Results for crystals that contain rhodium: calculated mean nearest-neighbour distance and density

Listed below are the mean nearest-neighbour distance and density of 18 crystals that contain rhodium, as obtained from calculations at the SevenNet-0 level with SevenNet. The mean atomic mass given in the table is not a calculated quantity. It follows directly from the chemical formula.

```
crystal     structure  mean nearest-neighbour distance (Å)  density (g/cm³)  mean atomic mass (u)
Pt6RhIr         P-6m2                                2.764            19.75                 183.2
FeCoPtRh         Pmmm                                2.622            13.00                 103.2
RhRu3           P-6m2                                2.692            12.01                 101.5
RhRu             C2/m                                2.630            12.01                 102.0
Rh3Ru        P6_3/mmc                                2.694            11.99                 102.5
CoRh3      Cu3Au type                                2.666            11.39                  91.9
VRh3       Cu3Au type                                2.699            10.74                  89.9
Rh3Pb2Se2        R-3m                                2.599            10.17                 125.9
Co3Rh           P-6m2                                2.484             9.88                  69.9
Rh3Pb2S2         R-3m                                2.494             9.50                 112.5
Fe2Rh2N        P4/mmm                                2.097             9.20                  66.3
RhIrO4           Cmmm                                1.978             9.13                  59.9
LiRh2As       Heusler                                2.573             9.11                  71.9
V3Rh            Pm-3n                                2.460             7.78                  63.9
Al3NiRh2       P4/mmm                                2.567             7.30                  57.6
CaRh2P2        I4/mmm                                2.507             6.36                  61.6
Sr2RhO4        I4/mmm                                2.138             5.73                  48.9
Al4CuRh          Cmmm                                2.521             4.59                  45.7
```

On the whole, a higher density is accompanied by a larger mean nearest-neighbour distance. One departure from the trend concerns Fe2Rh2N and Al4CuRh. With 9.20 g/cm³ against 4.59 g/cm³, Fe2Rh2N has the higher density, but its mean nearest-neighbour distance (2.097 Å) is smaller than that of Al4CuRh (2.521 Å). Another departure is seen for FeCoPtRh relative to VRh3, where a higher density of 13.00 g/cm³, against 10.74 g/cm³, is accompanied by a mean nearest-neighbour distance that is smaller (2.622 Å as opposed to 2.699 Å for VRh3). With density values of 9.20 g/cm³ and 9.11 g/cm³, Fe2Rh2N and LiRh2As are almost indistinguishable in this respect, whereas their mean nearest-neighbour distance values, 2.097 Å and 2.573 Å, are clearly distinct. Among the crystals in the table, Pt6RhIr has the largest mean nearest-neighbour distance, at 2.764 Å, and RhIrO4 has the smallest mean nearest-neighbour distance, at 1.978 Å.